# Crystals that contain lithium: Young's modulus, elastic constant C11 and mean nearest-neighbour distance

This table lists the Young's modulus, elastic constant C11 and mean nearest-neighbour distance of 9 crystals that contain lithium, which I calculated with PBE in the unnamed plane-wave code.

\begin{tabular}{lrrrr}
\hline
crystal & structure & Young's modulus (GPa) & C11 (GPa) & mean nearest-neighbour distance (Å) \\
\hline
Li2Mn3CdO8 & R-3m & 121.48 & 222.8 & 1.9197 \\
LiBiO3 & R-3c & 156.16 & 191.5 & 1.9671 \\
Li2SnF6 & P-31m & 82.36 & 91.2 & 2.0189 \\
Sr3LiSbO6 & R-3c & 118.36 & 157.4 & 2.1721 \\
LiAgS & I4/mmm & 17.60 & 44.2 & 2.3843 \\
LiZnP & half-Heusler & 121.05 & 125.8 & 2.4886 \\
LiSbS3 & R3c & 63.11 & 75.4 & 2.5072 \\
Li2CdSiTe4 & I-4 & 28.73 & 35.4 & 2.6460 \\
Na4LiBr5 & I4/mmm & 29.58 & 34.8 & 2.8975 \\
\hline
\end{tabular}

Most crystals with a larger mean nearest-neighbour distance come out with a lower elastic constant C11. This does not hold for Sr3LiSbO6 and Li2SnF6: Sr3LiSbO6 has the larger mean nearest-neighbour distance of the two, 2.1721 Å against 2.0189 Å, and still the higher elastic constant C11, 157.4 GPa against 91.2 GPa. I find the largest mean nearest-neighbour distance for Na4LiBr5 (2.8975 Å) and the smallest mean nearest-neighbour distance for Li2Mn3CdO8 (1.9197 Å).

Not every crystal here is known to be makeable. The calculations do not settle this, and some of the structures exist only on paper.